For 10 crystals that contain chlorine we have calculated the minimum direct gap and formation energy with r2SCAN, using GPAW, and the results are collected in the following table. Unlike the other columns, the mean atomic mass is not calculated but follows from the formula alone.

| crystal | minimum direct gap (eV) | mean atomic mass (u) | formation energy (eV/atom) |
|---|---|---|---|
| Cs2LiYCl6 (Fm-3m) | 5.473 | 57.44 | -2.473 |
| YTeCl (P6_3mc) | 2.535 | 83.99 | -2.016 |
| Cs3RbLi2In2Cl12 (R3m) | 3.973 | 57.66 | -1.957 |
| RbKLiInCl6 (F-43m) | 3.598 | 45.90 | -1.906 |
| CsZnCl3 (cubic perovskite) | 2.307 | 60.93 | -1.727 |
| RbAgCl2 (P-3m1) | 3.158 | 66.06 | -1.363 |
| CdCl2 (Pbcn) | 3.200 | 61.10 | -1.346 |
| Cs4As3Cl3 (Cm) | 0.567 | 86.28 | -1.272 |
| Ag2BrCl (P3m1) | 1.533 | 82.77 | -0.543 |
| Cd4CCl4 (I4/mmm) | 1.378 | 67.05 | -0.498 |

The largest minimum direct gap in the table belongs to Cs2LiYCl6 (5.473 eV), the smallest to Cs4As3Cl3 (0.567 eV). As a broad tendency, the crystals with the larger minimum direct gap are those with the lower mean atomic mass, but the tendency admits exceptions.

The tendency does not hold for YTeCl and Cd4CCl4. Here the crystal with the larger minimum direct gap, YTeCl (2.535 eV against 1.378 eV), has the higher mean atomic mass: 83.99 u against 67.05 u. The 3 crystals that contain lithium have a mean minimum direct gap of 4.348 eV, the others one of 2.097 eV.